Here you'll find 8 crystals with the rock-salt structure. For each, the density of states at the Fermi level, Fermi velocity and volume per atom were calculated with optB86b-vdW in VASP 6.6.1.

| crystal | DOS at the Fermi level (states/eV per atom) | mean Fermi velocity (×10⁵ m/s) | volume per atom (Å³) |
|---|---|---|---|
| CrN | 1.596 | 1.9 | 8.7 |
| VC | 0.568 | 4.6 | 8.9 |
| TiN | 0.423 | 7.0 | 9.5 |
| TiC | 0.153 | 5.6 | 10.1 |
| TaC | 0.322 | 9.5 | 11.1 |
| NbC | 0.373 | 8.0 | 11.2 |
| HfN | 0.309 | 10.8 | 11.5 |
| ZrN | 0.336 | 10.2 | 12.0 |

The largest volume per atom in the table belongs to ZrN, at 12.0 Å³, and the smallest volume per atom belongs to CrN, at 8.7 Å³. On the whole, a higher Fermi velocity goes along with a larger volume per atom in this table. TiN doesn't follow this tendency: its Fermi velocity is higher than that of TiC (7.0 ×10⁵ m/s against 5.6 ×10⁵ m/s), yet its volume per atom is smaller (9.5 Å³ against 10.1 Å³). The series TiN 9.5 Å³, ZrN 12.0 Å³, HfN 11.5 Å³ swaps one element for the next one down its group, and the volume per atom goes up at some steps and down at others.